# Shear modulus, Poisson's ratio, longitudinal speed of sound and elastic constant C12 of crystals that contain iron

The table lists shear modulus, Poisson's ratio, longitudinal speed of sound and elastic constant C12 for 19 crystals that contain iron. All values were calculated with PET-OMat-S in UPET 0.3.1. These calculations do not show whether all of these crystals can be made. Some exist only on paper.

\begin{tabular}{lrrrrr}
\hline
crystal & structure & shear modulus (GPa) & Poisson's ratio & longitudinal speed of sound (km/s) & C12 (GPa) \\
\hline
FeBiTe3 & cubic perovskite & 7.7 & 0.4330 & 2.85 & 43.1 \\
FeHgSb2 & P-3m1 & 23.9 & 0.2716 & 2.86 & 26.6 \\
LaFeBiO & P4/nmm & 20.9 & 0.3776 & 3.59 & 74.2 \\
Zr2FeAu3 & R-3m & 37.9 & 0.3746 & 3.86 & 122.0 \\
FePt3 & Cu3Au type & 80.5 & 0.3260 & 4.18 & 169.1 \\
VFeBi & half-Heusler & 25.5 & 0.4165 & 4.22 & 96.6 \\
Al9CdFeMo & P-6m2 & 17.1 & 0.3663 & 4.40 & 80.9 \\
FeNiPt2 & P3m1 & 68.4 & 0.3514 & 4.43 & 158.2 \\
FePd6Sb & P4/mmm & 50.1 & 0.3490 & 4.47 & 126.9 \\
Ta2MnFe & P4/mmm & 85.6 & 0.3241 & 4.90 & 146.1 \\
FeCoNiPt & P4/mmm & 91.6 & 0.2909 & 5.02 & 132.9 \\
SrLuFe2O5 & P4/mmm & 59.2 & 0.2875 & 5.46 & 150.8 \\
FeCo4Ni3 & P3m1 & 84.1 & 0.2750 & 5.49 & 130.7 \\
CaFe2PbO6 & P4/mmm & 76.2 & 0.2585 & 6.02 & 86.1 \\
Ca3FeCu2O6 & P4/mmm & 57.5 & 0.2792 & 6.46 & 115.1 \\
FeN & zinc blende & 56.6 & 0.3963 & 7.32 & 231.3 \\
FeCoO3 & R-3 & 99.4 & 0.2781 & 7.57 & 136.5 \\
AlFe5Si4 & P4/mmm & 126.3 & 0.2619 & 7.76 & 132.9 \\
CrFeO3 & R32 & 93.8 & 0.2911 & 8.01 & 142.8 \\
\hline
\end{tabular}

Sorted by longitudinal speed of sound, the crystals show a mostly rising shear modulus. A crystal with a higher longitudinal speed of sound usually has a higher shear modulus. FeN does not follow this. Its longitudinal speed of sound is higher than that of Ta2MnFe, 7.32 km/s against 4.90 km/s. Yet its shear modulus is lower: 56.6 GPa against 85.6 GPa. The crystals that contain bismuth number 3. Their shear modulus is 18.0 GPa on average, against 69.3 GPa for the others.